For 10 point defects in crystals that contain molybdenum, the defect formation energy and maximum shift of a host atom were calculated with r2SCAN+rVV10, using VASP 6.6.1. The results are given in the table below.

| crystal | crystal structure | defect | defect formation energy (eV) | max. shift of a host atom (Å) |
|---|---|---|---|---|
| TiMoTe4 | P-6m2 | Li interstitial, cell of 25 atoms | -1.2 | 0.097 |
| W3MoTe4Se4 | Pm | Mo-on-W antisite (next to 2 Se, 4 Te and 2 W), cell of 24 atoms | -0.5 | 0.017 |
| MoTeSe | Cm | Te vacancy (site 4 of 4), cell of 23 atoms | 2.9 | 0.071 |
| Mo4Te6SeS | P3m1 | Mo vacancy (site 2 of 4), cell of 35 atoms | 3.6 | 0.114 |
| VMo3Te7Se | P3m1 | Mo vacancy (site 2 of 3), cell of 35 atoms | 3.8 | 0.072 |
| MoTe2 | P6_3/mmc | Te interstitial, cell of 25 atoms | 3.9 | 0.412 |
| Nb2WMoS8 | Pmm2 | Mo-on-S antisite (site 2 of 4), cell of 24 atoms | 4.0 | 0.168 |
| Mo4TeSe5S2 | P3m1 | Mo-on-Se antisite (site 3 of 5), cell of 36 atoms | 4.7 | 0.122 |
| WMoTe2Se2 | P3m1 | W-on-Se antisite (next to 3 Mo), cell of 24 atoms | 5.7 | 0.163 |
| Mo2TeSe2S | P3m1 | Mo vacancy (next to 3 S and 3 Se), cell of 23 atoms | 5.9 | 0.130 |

The maximum shift of a host atom and the defect formation energy mostly move in the same direction. A crystal with a larger maximum shift of a host atom usually also has a higher defect formation energy. Comparing the Te interstitial in MoTe2 with the Mo vacancy in Mo2TeSe2S shows an exception. The maximum shift of a host atom of the Te interstitial in MoTe2 is larger (0.412 Å against 0.130 Å), while its defect formation energy is lower (3.9 eV against 5.9 eV).

Another exception is the Li interstitial in TiMoTe4 compared with the Te vacancy in MoTeSe. The maximum shift of a host atom of the Li interstitial in TiMoTe4 is larger, at 0.097 Å versus 0.071 Å, but its defect formation energy (-1.2 eV) is lower than that of the Te vacancy in MoTeSe (2.9 eV). Averaged over the 7 crystals that contain selenium, the maximum shift of a host atom is 0.098 Å, compared with 0.226 Å for the rest.